What follows are 13 films with (11-20) faces that contain phosphorus with their minimum direct gap, ionisation energy and electron affinity. Every value comes from our own PBE calculations in GPAW with local orbitals.

```
crystal	crystal structure	film	minimum direct gap (eV)	ionisation energy (eV)	electron affinity (eV)
B2PN(11-20)	R3m	5.8 Å	1.2	5.19	4.0
InP(11-20)	wurtzite	14.7 Å	1.1	5.16	4.1
In6BiSb3P2(11-20)	–	7 Å, P at the surface	0.5	4.67	4.2
BeGeAsP(11-20)	R3m	3.8 Å	1.4	5.47	4.2
AlInAsP(11-20)	R3m	4.1 Å	2.1	5.46	3.5
ZnGeAsP(11-20)	R3m	8.0 Å	0.5	4.85	4.6
Al2SbP(11-20)	R3m	12.4 Å	1.1	4.73	4.1
AlInSbP(11-20)	R3m	4.3 Å	1.7	5.16	3.5
Mg2PBr(11-20)	R3m	4.2 Å	2.3	5.40	3.5
BP(11-20)	R-3m	6.4 Å	0.7	5.08	4.7
In2SbP(11-20)	R3m	8.9 Å	0.9	4.73	3.8
Al2AsP(11-20)	P3m1	4.0 Å	2.3	5.64	3.5
CdSnBiP(11-20)	R3m	8.9 Å	0.6	4.57	4.1
```

No crystal in the table has an ionisation energy above that of Al2AsP(11-20) (5.64 eV) or below that of CdSnBiP(11-20) (4.57 eV). Crystals with a higher ionisation energy tend to have a larger minimum direct gap as well, though this is a tendency and not a strict rule.

Take BP(11-20) (ionisation energy 5.08 eV, minimum direct gap 0.7 eV) and Al2SbP(11-20) (ionisation energy 4.73 eV, minimum direct gap 1.1 eV). The first has the higher ionisation energy, but its minimum direct gap is smaller, which goes against the trend. Another case is BeGeAsP(11-20) against Mg2PBr(11-20). With 5.47 eV, BeGeAsP(11-20) has a higher ionisation energy than Mg2PBr(11-20) with 5.40 eV, and still the minimum direct gap of BeGeAsP(11-20), 1.4 eV, is smaller than that of Mg2PBr(11-20), 2.3 eV. If we take only the 4 crystals that contain arsenic, the ionisation energy averages 5.35 eV. Over the remaining crystals it averages 4.97 eV.